For 8 crystals that contain hydrogen, the minimum direct gaps listed here come from calculations with DD-r2SCANH, carried out in the unnamed plane-wave code. These calculations started from structures already relaxed with r2SCAN+D3(BJ). Unlike the other columns, the mean atomic mass needs no calculation of this kind, since it comes straight from the formula.

```
crystal,structure,mean atomic mass (u),minimum direct gap (eV)
H2Se6C7,P-1,37.33,2.3
H11C19,P2_1/c,7.98,2.5
H2C7S6,P-1,18.56,2.7
H10C14SNO,P2_1/c,8.90,2.8
H10C15O2,P-1,8.23,3.5
H9C12S2NO,P2_1/c,9.89,4.7
SnH9C3I,P2_1/m,20.77,6.8
ZnH6C2,P2_1/c,10.61,7.4
```

In this set of crystals, the minimum direct gap does not appear to depend in any clear way on the mean atomic mass. H2Se6C7 has the smallest minimum direct gap in the table (2.3 eV), and ZnH6C2 the largest (7.4 eV).